### On the distance to the site's neighbours and substitution energy of point defects in crystals that contain antimony

The table lists distance to the site's neighbours and substitution energy for 9 point defects in crystals that contain antimony, calculated with r2SCAN in VASP 6.6.1.

| crystal | crystal structure | defect | mean distance to neighbours (Å) | substitution energy (eV) |
|---|---|---|---|---|
| InSb | zinc blende | N-doped, cell of 32 atoms | 2.2566 | 1.65 |
| AgSbO3 | Fd-3m | Ge-doped, cell of 40 atoms | 1.8957 | 1.10 |
| Al4GaSb2As3 | R3m | Si-doped, cell of 30 atoms | 2.4165 | 0.99 |
| Al3Ga3Sb4As2 | Cm | Si-doped, cell of 24 atoms | 2.4313 | 0.98 |
| AlGa3Sb4 | Amm2 | Sn-doped, cell of 32 atoms | 2.6245 | 0.82 |
| Ga2SbAs | P3m1 | Si-doped, cell of 36 atoms | 2.3943 | 0.62 |
| Al2GaSb3 | I-4m2 | Se-doped, cell of 30 atoms | 2.6067 | 0.12 |
| PdSbS | P2_13 | Pb-doped, cell of 24 atoms | 2.7179 | 0.05 |
| ZnSnSb2 | I-42d | Al-doped, cell of 32 atoms | 2.6864 | −0.16 |

Crystals whose distance to the site's neighbours is larger tend to have a lower substitution energy. An exception: Si-doped Al3Ga3Sb4As2 has the larger distance to the site's neighbours (2.4313 Å against 2.3943 Å for Si-doped Ga2SbAs) but a higher substitution energy (0.98 eV against 0.62 eV).

Defect energies are for neutral defects, with atoms exchanged with the pure elements.